**Calculated minimum direct gap, ionisation energy and electron affinity of films that contain oxygen**

For 9 films that contain oxygen, the minimum direct gap, ionisation energy and electron affinity were calculated with PBE+D3(BJ), using GPAW 26.7.0, and are given below. The calculations used structures previously relaxed with PBEsol.

| crystal | crystal structure | film | minimum direct gap (eV) | ionisation energy (eV) | electron affinity (eV) |
|---|---|---|---|---|---|
| GeSnO4(100) | P-42_1m | 6.9 Å | 1.74 | 7.8 | 6.06 |
| GeO2(101) | rutile | 9.7 Å | 1.58 | 7.2 | 5.57 |
| Ga2O3(100) | C2/m | 6.0 Å | 2.25 | 7.2 | 4.94 |
| SrBiSbO6(11-20) | P312 | 8.2 Å | 0.94 | 6.8 | 5.85 |
| MgPbO2(100) | P4/nmm | 4.0 Å | 1.86 | 4.6 | 2.76 |
| SiO2(0001) | P3_221 | 12.7 Å | 4.06 | 8.1 | 4.12 |
| MgO(10-10) | – | 14 Å, Mg at the surface | 3.08 | 5.4 | 2.48 |
| GaInO3(100) | C2/m | 6.4 Å | 1.99 | 6.8 | 4.88 |
| NaHO(010) | P2_1/m | 8.4 Å | 2.74 | 4.2 | 1.53 |

No crystal in the table had a minimum direct gap above that of SiO2(0001), which was 4.06 eV, or below that of SrBiSbO6(11-20), which was 0.94 eV. Crystals with a larger minimum direct gap mostly had a smaller electron affinity. The tendency did not hold for Ga2O3(100) and MgPbO2(100). Ga2O3(100) had a minimum direct gap of 2.25 eV and an electron affinity of 4.94 eV, while MgPbO2(100) had 1.86 eV and 2.76 eV, so the larger minimum direct gap came with the larger electron affinity. The values for SiO2(0001) and NaHO(010) did not follow the tendency either. The minimum direct gap was 4.06 eV for SiO2(0001) and 2.74 eV for NaHO(010), so it was larger for SiO2(0001), and yet the electron affinity of SiO2(0001), at 4.12 eV, was larger than the 1.53 eV of NaHO(010).